Summary of density, shear modulus and elastic constant C11 in crystals that contain oxygen

For 14 crystals that contain oxygen, density, shear modulus and elastic constant C11 were calculated with PBEsol in VASP and are tabulated below.

| crystal | density (g/cm³) | shear modulus (GPa) | C11 (GPa) |
|---|---|---|---|
| Li2NbVO6 (R-3) | 4.295 | 103 | 288.20 |
| AgNO3 (R3c) | 4.441 | 10 | 58.64 |
| ScGaCu2O4 (R-3m) | 5.383 | 50 | 215.64 |
| ScInO3 (P6_3/mmc) | 5.398 | 61 | 265.08 |
| CsLiNb2O6 (P4/mmm) | 5.419 | 102 | 333.40 |
| Ba2ZrNbO6 (P4/mmm) | 6.506 | 96 | 340.16 |
| Ce2TiO6 (P-3m1) | 6.641 | 82 | 298.33 |
| InOF (R-3m) | 6.992 | 45 | 237.80 |
| RuO2 (Pa-3) | 7.901 | 162 | 505.46 |
| Ag3IO (Pm-3m) | 8.261 | 3 | 90.89 |
| ZrHfO4 (P-4m2) | 8.440 | 75 | 387.15 |
| Th2ZrO6 (P-3m1) | 9.112 | 96 | 329.12 |
| GaBiO3 (cubic perovskite) | 9.488 | 97 | 315.29 |
| BiO2 (fluorite) | 9.900 | 50 | 262.64 |

Crystals whose elastic constant C11 is higher tend to have a higher shear modulus as well. Compared with Li2NbVO6, ZrHfO4 has a higher elastic constant C11 (387.15 GPa, 288.20 GPa) and still a lower shear modulus (75 GPa, 103 GPa). Of all entries, RuO2 has the highest shear modulus, at 162 GPa, and Ag3IO the lowest, at 3 GPa.